A computational survey of density, mean nearest-neighbour distance and band gap in crystals that contain selenium

Using PBEsol within Quantum ESPRESSO, we calculated the density, mean nearest-neighbour distance and band gap of 10 crystals that contain selenium. The results are collected in the table. The mean atomic mass requires no calculation and is obtained from the chemical formula.

```
crystal,density (g/cm³),mean atomic mass (u),mean nearest-neighbour distance (Å),band gap (eV)
Hg5Se4S (R3m),8.0,135,2.62,0.0
ScAuSe2 (P3m1),6.8,100,2.58,0.0
Te5Se3 (Pm-3m),6.6,109,3.02,0.0
MnSe (NiAs type),6.4,67,2.60,0.0
LaYSe2 (P4/mmm),6.3,96,2.93,0.0
Ti2NbVSe8 (Pmmm),5.6,73,2.47,0.0
GeSnSe4 (P-42_1m),5.6,85,2.56,0.0
SrIn2Se4 (Cccm),5.3,90,2.67,1.6
CaY2Te2Se2 (P2/m),4.9,90,2.88,0.8
Al3AsSe3 (R3m),4.3,56,2.61,0.0
```

The highest density in the table, 8.0 g/cm³, belongs to Hg5Se4S, and the lowest, 4.3 g/cm³, to Al3AsSe3. Crystals with a higher density tend to have a higher mean atomic mass. This tendency is not without exceptions. Although MnSe has the higher density (6.4 g/cm³ against 5.3 g/cm³ for SrIn2Se4), its mean atomic mass of 67 u is lower than that of SrIn2Se4, 90 u. The atoms of SrIn2Se4 are heavier on average than those of MnSe, yet SrIn2Se4 is less dense. The explanation lies in the space they occupy, since the volume per atom of 28.5 Å³ for SrIn2Se4 exceeds the 17.5 Å³ of MnSe. It is well established that PBEsol tends to underestimate band gaps relative to measurement.